Crystals of space group Cm that contain phosphorus: formation energy and mean nearest-neighbour distance

For 16 crystals of space group Cm that contain phosphorus we calculated the formation energy and mean nearest-neighbour distance with MACE-MPA-0 in MACE 0.3.16, and the table collects those values. Unlike the other values, the mean atomic mass doesn't come from a calculation. The formula fixes it.

```
crystal,formation energy (eV/atom),mean nearest-neighbour distance (Å),mean atomic mass (u)
Al4PN3,-1.03,1.97,22.6
Ga5BP3N3,-0.15,1.98,41.2
AlGa2InAsP3,-0.40,2.41,56.1
YAl2Ga2InP6,-0.50,2.41,48.6
AlGa7As5P3,-0.40,2.42,61.4
Al2Ga4SbAs2P3,-0.39,2.43,58.1
Ga4SbAsP2,-0.30,2.43,67.2
Ga3SbAsP,-0.30,2.45,72.8
WMoSbAsP2,-0.13,2.46,89.7
Ta3Nb2VAsP5,-0.83,2.47,84.1
AlSbAsP,-0.10,2.48,63.7
Ga4Sb2AsP,-0.25,2.48,78.5
In4P3Cl3,-0.51,2.50,65.9
Ga2In2BiP3,-0.17,2.50,83.9
Ta4AsP3,-0.78,2.52,111.5
In6Sb3As2P,-0.01,2.78,102.9
```

A crystal with a higher mean atomic mass here usually also has a larger mean nearest-neighbour distance, though it isn't a strict rule. If you compare WMoSbAsP2 with In4P3Cl3, it goes against the trend. WMoSbAsP2 has the higher mean atomic mass (89.7 u against 65.9 u), and still its mean nearest-neighbour distance (2.46 Å) is smaller than that of In4P3Cl3 (2.50 Å).

Another case of the same kind is Ga3SbAsP next to AlSbAsP. Here Ga3SbAsP sits at 72.8 u in mean atomic mass and AlSbAsP at 63.7 u, so Ga3SbAsP is the one whose mean atomic mass is higher. Even so, Ga3SbAsP has a mean nearest-neighbour distance of 2.45 Å, which is smaller than the 2.48 Å of AlSbAsP. For mean nearest-neighbour distance, the two ends are In6Sb3As2P at 2.78 Å and Al4PN3 at 1.97 Å.